Minimum direct gap and mean nearest-neighbour distance in a set of films with (001) faces that contain oxygen

I used VASP with PBE to calculate the minimum direct gap and mean nearest-neighbour distance of 13 films with (001) faces that contain oxygen, and the table lists the results.

```
crystal         crystal structure                    film  minimum direct gap (eV)  mean nearest-neighbour distance (Å)
Ba2SnO4(001)               I4/mmm                  13.4 Å                     2.33                                 2.28
NaBiO2(001)                  C2/c                   4.8 Å                     2.37                                 2.15
CaMg2ZnO4(001)                  –  9 Å, Ca at the surface                     1.96                                 2.10
HfO2(001)                       –  13 Å, O at the surface                     3.68                                 2.07
ScTaO4(001)                  P2/c                   7.7 Å                     2.98                                 1.94
LuNbO4(001)                  P2/c                   5.2 Å                     3.90                                 1.92
ScAlO3(001)                  Pnma                   5.0 Å                     3.18                                 1.89
TeO2(001)              P2_12_12_1                  13.2 Å                     3.05                                 1.89
La2SO6(001)                  C2/c                  12.1 Å                     3.98                                 1.86
TiO2(001)                    Pnma                  13.6 Å                     2.64                                 1.86
Al2O3(001)                   C2/m                   5.5 Å                     2.95                                 1.76
ZrSiO4(001)                I4_1/a                  10.6 Å                     4.08                                 1.74
HfSiO4(001)                I4_1/a                   5.3 Å                     4.54                                 1.74
```

As a tendency, the minimum direct gap and the mean nearest-neighbour distance run in opposite directions: the crystals whose minimum direct gap is larger mostly have a mean nearest-neighbour distance that is smaller. HfO2(001) does not fit this tendency: its minimum direct gap is larger than that of TiO2(001) (3.68 eV against 2.64 eV), yet its mean nearest-neighbour distance is larger (2.07 Å against 1.86 Å).